Minimum optical phonon frequency and lattice parameter a of crystals of space group R3 that contain selenium

We calculated the minimum optical phonon frequency and lattice parameter a of 6 crystals of space group R3 that contain selenium. The method was r2SCAN+D3(BJ). The calculations ran in the unnamed plane-wave code.

| crystal | min. optical phonon at Γ (cm⁻¹) | a (Å) |
|---|---|---|
| Nb3SeS5 | 104.1 | 5.869 |
| Ti3SeS5 | 98.9 | 5.932 |
| Ti3Te5Se | 90.0 | 6.473 |
| Pt3Te5Se | 86.0 | 6.911 |
| Sn3SeS5 | 73.5 | 6.384 |
| Zr3Te5Se | 68.0 | 6.839 |

Crystals with a larger lattice parameter a mostly have a lower minimum optical phonon frequency. Not every pair follows the trend. For Ti3Te5Se, the lattice parameter a is 6.473 Å and the minimum optical phonon frequency is 90.0 cm⁻¹. For Sn3SeS5, they are 6.384 Å and 73.5 cm⁻¹. So Ti3Te5Se has the larger lattice parameter a but the higher minimum optical phonon frequency. No crystal in the table has a lattice parameter a above that of Pt3Te5Se, which is 6.911 Å. No crystal has one below that of Nb3SeS5, which is 5.869 Å.